# Comparison of crystals that contain selenium by effective electron mass, Debye temperature, bulk modulus and longitudinal speed of sound

For 8 crystals that contain selenium, the table gives the effective electron mass, Debye temperature, bulk modulus and longitudinal speed of sound. These are calculated values, obtained with PBEsol in VASP.

| crystal | electron mass (mₑ) | elastic Debye temperature (K) | bulk modulus (GPa) | longitudinal speed of sound (km/s) |
|---|---|---|---|---|
| Sr3SeO2 (P-3m1) | 0.444 | 350.3 | 70.2 | 5.0 |
| ZnSe (zinc blende) | 0.092 | 275.2 | 65.5 | 4.4 |
| Zn4TeSe2S (P-42m) | 0.105 | 272.6 | 63.7 | 4.4 |
| BeCd2Se3 (P3m1) | 0.101 | 214.5 | 56.1 | 3.9 |
| MgCdSe2 (P3m1) | 0.121 | 200.2 | 49.7 | 3.9 |
| CsRbMgSe2 (P-4m2) | 0.304 | 162.1 | 24.5 | 3.1 |
| K8TeSe3 (Pm-3m) | 0.312 | 180.5 | 16.5 | 3.4 |
| Cs4SeS4 (P-43m) | 2.398 | 134.9 | 14.2 | 2.5 |

The highest bulk modulus in the table belongs to Sr3SeO2, at 70.2 GPa. At the other end, Cs4SeS4 has the lowest bulk modulus, at 14.2 GPa. The bulk modulus mostly follows the Debye temperature. Crystals whose Debye temperature is higher generally show a higher bulk modulus. A case that breaks the pattern is K8TeSe3. Its Debye temperature of 180.5 K is higher than the 162.1 K of CsRbMgSe2, and yet its bulk modulus, at 16.5 GPa, is lower than the 24.5 GPa of CsRbMgSe2.